## Mean nearest-neighbour distance, electron affinity, ionisation energy and net spin moment per atom across films that contain oxygen

We calculated the mean nearest-neighbour distance, electron affinity, ionisation energy and net spin moment per atom of 12 films that contain oxygen with PBEsol, using Quantum ESPRESSO, and collected the results in the table below.

```
crystal,crystal structure,film,mean nearest-neighbour distance (Å),electron affinity (eV),ionisation energy (eV),net moment per atom (μB)
VSnO4(100),Cmmm,6.5 Å,1.88,6.12,6.52,0.167
NaNiO2(100),C2/m,5.0 Å,1.92,6.20,6.43,0.250
NiWO4(001),P2/c,9.8 Å,1.84,5.95,6.35,0.333
KMgNiIO6(11-20),P312,5.2 Å,1.95,5.74,5.91,0.200
LiMnPO4(100),I-4,7.2 Å,1.65,3.99,5.64,0.714
CaMnO3(100),Pnma,7.9 Å,1.91,5.26,5.47,0.600
NbVO4(110),I4_1md,4.7 Å,1.85,5.04,5.08,0.333
VCrO4(110),Cmcm,9.2 Å,1.73,4.70,4.88,0.500
MoO2(111),–,"8 Å, O at the surface",2.10,4.52,4.67,0.665
Ba2Mn2Se2OF2(100),I4/mmm,4.2 Å,2.40,3.60,4.11,1.111
Li2MnO2F(010),Cc,4.4 Å,1.86,3.66,4.09,0.667
YCrO3(100),Pnma,11.1 Å,1.99,3.53,3.91,0.600
```

By net spin moment per atom, Ba2Mn2Se2OF2(100) comes out on top with 1.111 μB and VSnO4(100) at the bottom with 0.167 μB. Where the electron affinity is larger, the net spin moment per atom is usually smaller.

Compare LiMnPO4(100) and YCrO3(100). The electron affinity is 3.99 eV for LiMnPO4(100) and 3.53 eV for YCrO3(100), so LiMnPO4(100) has the larger electron affinity. Still, its net spin moment per atom of 0.714 μB is larger than the 0.600 μB of YCrO3(100). The 4 crystals that contain manganese have a mean net spin moment per atom of 0.773 μB, the rest one of 0.381 μB. Compare Ba2Mn2Se2OF2(100) and Li2MnO2F(010). Their electron affinity is nearly equal, 3.60 eV and 3.66 eV, while their net spin moment per atom clearly differs, 1.111 μB and 0.667 μB.